For 7 crystals that contain nitrogen I calculated the minimum direct gaps with AM05, using ABINIT, and collected the results in the table below. The crystal structures were relaxed beforehand with PBEsol, not with the method used for these values. Unlike the other columns, the mean atomic mass is simply worked out from the formula.

| crystal | structure | mean atomic mass (u) | minimum direct gap (eV) |
|---|---|---|---|
| Al3NO3 | R-3m | 20.4 | 4.16 |
| Al3InN4 | I4/mmm | 31.5 | 3.23 |
| NaNO2 | Imm2 | 17.2 | 2.54 |
| Ga3AlN4 | Pm | 36.5 | 2.44 |
| GaN | wurtzite | 41.9 | 1.97 |
| YSc4InN6 | Cm | 39.0 | 1.10 |
| SrTiN2 | P4/nmm | 40.9 | 0.70 |

If you sort by minimum direct gap, Al3NO3 comes out on top with 4.16 eV and SrTiN2 at the bottom with 0.70 eV. There is a general tendency for the mean atomic mass to be lower when the minimum direct gap is larger, but it is a tendency, not a strict rule. For Al3NO3 and NaNO2, the minimum direct gap is 4.16 eV and 2.54 eV, and the mean atomic mass is 20.4 u and 17.2 u. Here the crystal with the larger minimum direct gap has the higher mean atomic mass, against the tendency. The 3 crystals that contain aluminium have a mean minimum direct gap of 3.28 eV, and the rest have a mean of 1.58 eV.